# Crystals that contain magnesium and their density, band gap and volume per atom

The table lists the density, band gap and volume per atom of 9 crystals that contain magnesium, calculated with LDA in SIESTA 5.4.2. The mean atomic mass follows from the formula alone and does not come from the calculations.

\begin{tabular}{lrrrr}
\hline
crystal & density (g/cm³) & band gap (eV) & mean atomic mass (u) & volume per atom (Å³) \\
\hline
MgIn4CdTe8 (F-43m) & 5.98 & 0.000 & 115 & 32.1 \\
MgScSe2I (I-4m2) & 4.20 & 1.685 & 71 & 28.0 \\
MgIn2Se4 (I-42d) & 5.38 & 1.019 & 81 & 25.1 \\
CaMgSe2 (P4/mmm) & 4.12 & 1.266 & 56 & 22.4 \\
MgZn2Cd3O6 (P31m) & 6.02 & 0.306 & 49 & 13.5 \\
Sr2MgCu2Bi2O8 (I4/mmm) & 7.38 & 0.000 & 58 & 13.1 \\
MgO (P6\_3mc) & 2.85 & 3.544 & 20 & 11.7 \\
MgZnO2 (I-42d) & 4.37 & 2.155 & 30 & 11.6 \\
MgCN2 (P6\_3/mmc) & 2.52 & 3.287 & 16 & 10.6 \\
\hline
\end{tabular}

- The volume per atom is largest for MgIn4CdTe8 and smallest for MgCN2.
- Crystals with a larger volume per atom tend to have a higher mean atomic mass as well.
- The tendency does not hold for MgScSe2I and MgIn2Se4. Although MgScSe2I has a larger volume per atom, 28.0 Å³ compared with 25.1 Å³, its mean atomic mass of 71 u is lower than the 81 u of MgIn2Se4.
- For the 4 crystals that contain oxygen, the mean volume per atom is 12.5 Å³. The remaining crystals average 23.6 Å³.

Calculated band gaps at the LDA level are usually smaller than measured band gaps. LDA usually gives volumes slightly smaller than measured ones. The calculated densities are therefore slightly too high.